Unnamed-code calculations with PBE+D3(BJ) give the density and mean nearest-neighbour distance of the 11 crystals of space group P-6m2 that contain phosphorus listed here. Mean atomic masses derive from the chemical formulas, not from the calculations.

\begin{tabular}{lrrr}
\hline
crystal & density (g/cm³) & mean atomic mass (u) & mean nearest-neighbour distance (Å) \\
\hline
AlBP2 & 2.12 & 25 & 2.09 \\
AlB5P6 & 2.18 & 22 & 1.94 \\
AlB2P3 & 2.55 & 24 & 2.01 \\
Al4B4AsP3N4 & 2.73 & 23 & 1.83 \\
YPbPI2 & 4.64 & 116 & 3.02 \\
In2PN & 4.68 & 69 & 2.30 \\
NbPCl & 4.90 & 53 & 2.53 \\
NbPF & 5.11 & 48 & 2.42 \\
Li2TaNbP2Cl2 & 5.35 & 53 & 2.47 \\
NbPBr & 5.83 & 68 & 2.58 \\
NbPI & 6.38 & 84 & 2.66 \\
\hline
\end{tabular}

Mean atomic mass and mean nearest-neighbour distance tend to increase together across the table. Compared with NbPCl, In2PN has a higher mean atomic mass, 69 u against 53 u, but a smaller mean nearest-neighbour distance, 2.30 Å against 2.53 Å.